## Calculated values of formation energy, minimum optical phonon frequency, volume per atom and elastic constant C11: crystals of three elements

Calculated formation energy, minimum optical phonon frequency, volume per atom and elastic constant C11 are given below for 8 crystals of three elements. All values were obtained with PET-MAD-S 1.6 using UPET.

```
crystal                    formation energy (eV/atom)  min. optical phonon at Γ (cm⁻¹)  volume per atom (Å³)  C11 (GPa)
ZrHf3N4 (I4/mmm)                              −1.9284                           117.19                 11.76     520.12
InBiN2 (P4/mmm)                                0.5048                          −159.39                 14.72     261.01
KAgF2 (P-3m1)                                 −1.9846                            65.55                 16.65      55.91
BaLu2Hf (P-6m2)                                0.2330                            12.78                 30.31      48.39
Sr2ZnPt (R3m)                                 −0.6567                            80.97                 33.33      65.72
Sc4AlN5 (R-3m)                                −2.0429                           134.86                 10.65     435.98
ZnPb3Te4 (R-3m)                               −0.4294                           −36.98                 31.90      45.39
AgHgH3 (cubic perovskite)                      0.7370                          −280.40                 11.60      48.87
```

Sc4AlN5 has the highest minimum optical phonon frequency in the table, at 134.86 cm⁻¹, while AgHgH3 has the lowest, at −280.40 cm⁻¹. On the whole, the formation energy tends to be lower where the minimum optical phonon frequency is higher. ZrHf3N4 does not follow this pattern: its minimum optical phonon frequency is higher than that of KAgF2 (117.19 cm⁻¹ against 65.55 cm⁻¹), yet its formation energy is higher (−1.9284 eV/atom against −1.9846 eV/atom).

Imaginary frequencies are listed here as negative numbers, and any such entry means that this form of the structure is not stable.